**Notes on distance to the site's neighbours, substitution energy and change in volume per atom of point defects in crystals that contain lithium**

For 16 point defects in crystals that contain lithium I calculated the distance to the site's neighbours, substitution energy and change in volume per atom with PBEsol, using VASP. The results are in the table.

| crystal | crystal structure | defect | mean distance to neighbours (Å) | substitution energy (eV) | change in volume (%) |
|---|---|---|---|---|---|
| Li4RhH4 | I4/m | Ni-doped, cell of 36 atoms | 1.6407 | 0.98 | -1.61 |
| Li2AlGaO4 | C2/m | Si-doped, cell of 32 atoms | 1.8252 | 0.81 | 1.11 |
| SrLiTiH6 | F-43m | Sn-doped, cell of 36 atoms | 1.8575 | 0.48 | 0.02 |
| Li3BN2 | I4_1/amd | Si-doped, cell of 24 atoms | 1.8731 | 4.73 | 13.40 |
| LiTi2InO6 | R3 | Al-doped, cell of 40 atoms | 1.9679 | -3.19 | -2.79 |
| LiGaO2 | R-3m | N-doped, cell of 28 atoms | 2.1138 | 5.21 | 0.85 |
| LiGaPdCl6 | P-31c | Si-doped, cell of 36 atoms | 2.2404 | -0.11 | -0.19 |
| LiInO2 | R-3m | N-doped, cell of 28 atoms | 2.2780 | 5.04 | 0.58 |
| LiF | rock salt | Se-doped, cell of 32 atoms | 2.4668 | 7.87 | 13.71 |
| LiCl | rock salt | Se-doped, cell of 54 atoms | 2.6208 | 3.58 | 0.90 |
| LiFeAs | P4/nmm | Ni-doped, cell of 24 atoms | 2.6352 | 0.99 | -3.20 |
| LiIr | WC type | Pt-doped, cell of 36 atoms | 2.6568 | -0.67 | 0.09 |
| Li6BrCl5 | P2/m | Te-doped, cell of 24 atoms | 2.7512 | 4.03 | 5.06 |
| Li | hcp | W-doped, cell of 48 atoms | 2.8427 | 4.32 | -3.52 |
| Li2MgSi | P-43m | P-doped, cell of 32 atoms | 2.9599 | -0.64 | -0.36 |
| Li5In4 | P-3m1 | Cd-doped, cell of 36 atoms | 3.0747 | 0.08 | -0.28 |

The distance to the site's neighbours and the change in volume per atom do not appear to be related in any clear way here. For Sn-doped SrLiTiH6 I get a distance to the site's neighbours of 1.8575 Å and for Si-doped Li3BN2 one of 1.8731 Å, so nearly the same. Their changes in volume per atom, 0.02 % and 13.40 %, are clearly apart. Cd-doped Li5In4 has the largest distance to the site's neighbours in the table, 3.0747 Å, and Ni-doped Li4RhH4 has the smallest distance to the site's neighbours, 1.6407 Å.

All defects here are neutral. Energies refer to atoms exchanged with the pure elements.